Crystals of three elements: refractive index, minimum direct gap and mean nearest-neighbour distance

Using VASP with PBE, we computed the refractive index, minimum direct gap and mean nearest-neighbour distance of 8 crystals of three elements. The results are listed in the table.

\begin{tabular}{lrrr}
\hline
crystal & long-wavelength refractive index & minimum direct gap (eV) & mean nearest-neighbour distance (Å) \\
\hline
Rb3BrCl2 (P-3m1) & 1.63 & 4.55 & 3.47 \\
KBiS2 (R-3m) & 2.74 & 1.77 & 2.96 \\
K2PtCl4 (P4/mmm) & 1.63 & 1.84 & 2.60 \\
Li2ClF (P4/mmm) & 1.59 & 6.62 & 2.32 \\
SrMgF4 (P4/mmm) & 1.49 & 5.79 & 2.30 \\
KTaO3 (Amm2) & 2.32 & 2.83 & 2.15 \\
Zr2N2O (I4/mmm) & 2.42 & 1.92 & 2.05 \\
Zr2GeO6 (C2) & 1.69 & 4.63 & 1.85 \\
\hline
\end{tabular}

I found that a larger minimum direct gap usually went together with a lower refractive index. An exception to this was KTaO3: its minimum direct gap (2.83 eV) was larger than that of K2PtCl4 (1.84 eV), but its refractive index (2.32) was higher than that of K2PtCl4 (1.63). The refractive index ranged from 1.49 for SrMgF4 to 2.74 for KBiS2. For the 3 crystals that contain chlorine, the mean refractive index came to 1.62, compared with 2.13 for all the others.